For 13 crystals of space group P3m1 we calculated the formation energy, density, Young's modulus and lattice parameter a with r2SCAN+D3(BJ)-ATM, running the unnamed code, and the results are summarised below.

```
crystal	formation energy (eV/atom)	density (g/cm³)	Young's modulus (GPa)	a (Å)
ScInN2	-1.034	5.260	134.4	3.540
AlBPN	-0.894	3.018	308.2	3.152
In2SeS	-0.704	5.010	38.7	3.951
In4TeSeS2	-0.624	5.123	37.5	4.029
Ga3InTeSe3	-0.582	5.214	41.1	3.907
In2TeS	-0.556	5.185	34.8	4.107
GaBPN	-0.527	4.454	310.7	3.180
AlGa2As2P	-0.519	4.424	123.8	3.947
SnSeS	-0.500	5.114	50.0	3.745
Ga3InTe2Se2	-0.494	5.307	39.4	3.981
Ga2SbAs	-0.278	5.476	95.5	4.162
InBPN	-0.263	5.144	201.9	3.348
GeSeS	-0.237	4.727	58.2	3.506
```

In most cases a crystal with a larger lattice parameter a has a lower Young's modulus. One exception is Ga2SbAs, whose lattice parameter a of 4.162 Å is larger than the 3.951 Å of In2SeS, whilst its Young's modulus, 95.5 GPa, is higher than 38.7 GPa. The tendency also fails for AlGa2As2P and SnSeS, where AlGa2As2P has the larger lattice parameter a, at 3.947 Å against 3.745 Å, while its Young's modulus of 123.8 GPa is higher than the 50.0 GPa of SnSeS. GaBPN has the highest Young's modulus in the table (310.7 GPa), and In2TeS the lowest Young's modulus (34.8 GPa). In AlBPN 308.2 GPa, GaBPN 310.7 GPa, InBPN 201.9 GPa, where one element moves down its group, the Young's modulus shows no steady trend. Splitting the table, the 3 crystals that contain boron give a mean Young's modulus of 273.6 GPa, the remainder 65.3 GPa.